## Computed degree of spin polarisation near the Fermi level, density of states near the Fermi level and net spin moment per atom in crystals that contain germanium

Calculations with LDA, performed in CP2K, provide the degree of spin polarisation near the Fermi level, density of states near the Fermi level and net spin moment per atom of the 12 crystals that contain germanium gathered in the following table. The crystal structures entering these calculations had been relaxed with PBEsol in a prior step. Note that the mean atomic mass is determined by the composition, not by the calculations.

```json
[
  {"crystal": "Fe2SiGe", "structure": "P2_1", "degree of spin polarisation (%)": 68, "DOS within 0.2 eV of the Fermi level (states/eV per atom)": 0.799, "mean atomic mass (u)": 53, "net moment per atom (μB)": 0.502},
  {"crystal": "Fe6Ge2B", "structure": "P-62m", "degree of spin polarisation (%)": 40, "DOS within 0.2 eV of the Fermi level (states/eV per atom)": 0.479, "mean atomic mass (u)": 55, "net moment per atom (μB)": 1.421},
  {"crystal": "Fe6Ge2C", "structure": "P-62m", "degree of spin polarisation (%)": 70, "DOS within 0.2 eV of the Fermi level (states/eV per atom)": 0.702, "mean atomic mass (u)": 55, "net moment per atom (μB)": 1.364},
  {"crystal": "Co3Ge2S2", "structure": "R-3m", "degree of spin polarisation (%)": 14, "DOS within 0.2 eV of the Fermi level (states/eV per atom)": 0.635, "mean atomic mass (u)": 55, "net moment per atom (μB)": 0.065},
  {"crystal": "AlFe6Ge2", "structure": "P-62m", "degree of spin polarisation (%)": 47, "DOS within 0.2 eV of the Fermi level (states/eV per atom)": 0.790, "mean atomic mass (u)": 56, "net moment per atom (μB)": 1.404},
  {"crystal": "Fe3Ge", "structure": "Cu3Au type", "degree of spin polarisation (%)": 53, "DOS within 0.2 eV of the Fermi level (states/eV per atom)": 0.791, "mean atomic mass (u)": 60, "net moment per atom (μB)": 1.617},
  {"crystal": "Mn2ZnNi4Ge", "structure": "C2/m", "degree of spin polarisation (%)": 0, "DOS within 0.2 eV of the Fermi level (states/eV per atom)": 0.477, "mean atomic mass (u)": 60, "net moment per atom (μB)": 1.016},
  {"crystal": "Mn3GaCo3Ge", "structure": "P4mm", "degree of spin polarisation (%)": 5, "DOS within 0.2 eV of the Fermi level (states/eV per atom)": 0.928, "mean atomic mass (u)": 60, "net moment per atom (μB)": 1.268},
  {"crystal": "GaFe6Ge2", "structure": "P-62m", "degree of spin polarisation (%)": 54, "DOS within 0.2 eV of the Fermi level (states/eV per atom)": 0.824, "mean atomic mass (u)": 61, "net moment per atom (μB)": 1.423},
  {"crystal": "MnNi2Ge", "structure": "Heusler", "degree of spin polarisation (%)": 24, "DOS within 0.2 eV of the Fermi level (states/eV per atom)": 0.636, "mean atomic mass (u)": 61, "net moment per atom (μB)": 0.981},
  {"crystal": "CrGe", "structure": "P6_3/mmc", "degree of spin polarisation (%)": 59, "DOS within 0.2 eV of the Fermi level (states/eV per atom)": 0.451, "mean atomic mass (u)": 62, "net moment per atom (μB)": 1.000},
  {"crystal": "LaMnGe", "structure": "P4/nmm", "degree of spin polarisation (%)": 59, "DOS within 0.2 eV of the Fermi level (states/eV per atom)": 0.875, "mean atomic mass (u)": 89, "net moment per atom (μB)": 0.625}
]
```

In terms of density of states near the Fermi level, the table spans from CrGe, at 0.451 states/eV per atom, up to Mn3GaCo3Ge, at 0.928 states/eV per atom. For these crystals, the density of states near the Fermi level and the degree of spin polarisation near the Fermi level appear to vary independently of one another. With densities of states near the Fermi level of 0.479 states/eV per atom and 0.477 states/eV per atom, Fe6Ge2B and Mn2ZnNi4Ge are almost alike in this respect, but their degrees of spin polarisation near the Fermi level, 40 % and 0 %, are clearly apart.